Calculated band gap and surface energy of films that contain cadmium

Below you will find 8 films that contain cadmium, each with its band gap and surface energy. These numbers were calculated, not measured: the method is PBEsol, and the program is Quantum ESPRESSO.

```
crystal,crystal structure,film,band gap (eV),surface energy (J/m²)
CdS(110),zinc blende,10.3 Å,1.517,0.43
Zn2CdHg3Te6(010),Cm,13.4 Å,0.939,0.19
CdPbSe2(100),Pmn2_1,6.1 Å,0.754,0.58
MgCd3O4(010),Amm2,13.0 Å,0.525,0.78
CdAg(110),CsCl type,7.0 Å,0.000,0.87
Cd4HgO5(001),I4/m,7.1 Å,0.000,0.65
CdPt3(111),Cu3Au type,11.5 Å,0.000,1.49
AlCd(10-10),R-3m,4.3 Å,0.000,0.74
```

The surface energy runs from 0.19 J/m² for Zn2CdHg3Te6(010) up to 1.49 J/m² for CdPt3(111). The band gap and the surface energy tend to move in opposite directions: where the band gap is larger, the surface energy is mostly lower. The trend is not followed by MgCd3O4(010) and Cd4HgO5(001). The band gap of MgCd3O4(010) is larger (0.525 eV, against 0.000 eV for Cd4HgO5(001)), while the surface energy of MgCd3O4(010), at 0.78 J/m², is higher than the 0.65 J/m² of Cd4HgO5(001).